### Mean nearest-neighbour distance, density and formation energy computed for crystals that contain antimony

This table lists the mean nearest-neighbour distance, density and formation energy of 11 crystals that contain antimony, calculated with r2SCAN in the unnamed plane-wave code. The column of mean atomic mass is computed from composition, not from the calculations.

```json
[
  {"crystal": "LaAl2SbO6 (P4/mmm)", "mean atomic mass (u)": 41, "mean nearest-neighbour distance (Å)": 2.03, "density (g/cm³)": 6.427, "formation energy (eV/atom)": -2.7952},
  {"crystal": "NbSb2O6 (Pbca)", "mean atomic mass (u)": 48, "mean nearest-neighbour distance (Å)": 2.01, "density (g/cm³)": 5.808, "formation energy (eV/atom)": -1.8667},
  {"crystal": "K3SbS4 (I-43m)", "mean atomic mass (u)": 46, "mean nearest-neighbour distance (Å)": 2.66, "density (g/cm³)": 2.621, "formation energy (eV/atom)": -1.0838},
  {"crystal": "Al2Ga3SbN6 (P3m1)", "mean atomic mass (u)": 39, "mean nearest-neighbour distance (Å)": 1.94, "density (g/cm³)": 5.432, "formation energy (eV/atom)": -0.6416},
  {"crystal": "NaLuRhSb (P-42m)", "mean atomic mass (u)": 106, "mean nearest-neighbour distance (Å)": 2.92, "density (g/cm³)": 8.472, "formation energy (eV/atom)": -0.4952},
  {"crystal": "AlGa2InSb2As2 (Pm)", "mean atomic mass (u)": 84, "mean nearest-neighbour distance (Å)": 2.55, "density (g/cm³)": 5.151, "formation energy (eV/atom)": -0.3070},
  {"crystal": "AlIn5Sb6 (P3m1)", "mean atomic mass (u)": 111, "mean nearest-neighbour distance (Å)": 2.79, "density (g/cm³)": 5.389, "formation energy (eV/atom)": -0.2373},
  {"crystal": "AlIn5Sb4N2 (Pm)", "mean atomic mass (u)": 93, "mean nearest-neighbour distance (Å)": 2.39, "density (g/cm³)": 5.870, "formation energy (eV/atom)": 0.0070},
  {"crystal": "GeSb2Te2S2 (I-4m2)", "mean atomic mass (u)": 91, "mean nearest-neighbour distance (Å)": 2.83, "density (g/cm³)": 5.352, "formation energy (eV/atom)": 0.0156},
  {"crystal": "Ta2AgSb3 (P-4m2)", "mean atomic mass (u)": 139, "mean nearest-neighbour distance (Å)": 2.85, "density (g/cm³)": 11.089, "formation energy (eV/atom)": 0.0442},
  {"crystal": "GaNi4Sn2Sb (I4/mmm)", "mean atomic mass (u)": 83, "mean nearest-neighbour distance (Å)": 2.50, "density (g/cm³)": 8.132, "formation energy (eV/atom)": 0.1505}
]
```

Crystals with a larger mean nearest-neighbour distance tend to have a higher mean atomic mass as well, although the relation is not strict. The tendency does not hold for K3SbS4 and AlIn5Sb4N2. Although the mean nearest-neighbour distance of K3SbS4 is larger (2.66 Å compared with 2.39 Å), its mean atomic mass, 46 u, is lower than that of AlIn5Sb4N2, 93 u. Although their mean nearest-neighbour distance is almost equal, 2.83 Å for GeSb2Te2S2 and 2.85 Å for Ta2AgSb3, the mean atomic mass differs markedly: 91 u against 139 u. Values of the mean nearest-neighbour distance lie between 1.94 Å, for Al2Ga3SbN6, and 2.92 Å, for NaLuRhSb.